For 8 single layers, the following table gives the mean nearest-neighbour distance and work function. These values come from calculations with rSCAN, carried out in GPAW 26.7.0.

```json
[
  {"crystal": "ReMoS4", "mean nearest-neighbour distance (Å)": 2.3805, "work function (eV)": 4.60},
  {"crystal": "NbMoS4", "mean nearest-neighbour distance (Å)": 2.4223, "work function (eV)": 6.25},
  {"crystal": "MoSnSe4", "mean nearest-neighbour distance (Å)": 2.5715, "work function (eV)": 5.56},
  {"crystal": "HfWSe4", "mean nearest-neighbour distance (Å)": 2.5759, "work function (eV)": 5.80},
  {"crystal": "TiSnSe4", "mean nearest-neighbour distance (Å)": 2.6030, "work function (eV)": 6.00},
  {"crystal": "NbSnSe4", "mean nearest-neighbour distance (Å)": 2.6253, "work function (eV)": 5.57},
  {"crystal": "TiTe2", "mean nearest-neighbour distance (Å)": 2.7709, "work function (eV)": 5.03},
  {"crystal": "NbTe2", "mean nearest-neighbour distance (Å)": 2.8038, "work function (eV)": 5.22}
]
```

No clear trend emerges when the work function is set against the mean nearest-neighbour distance for the crystals listed here.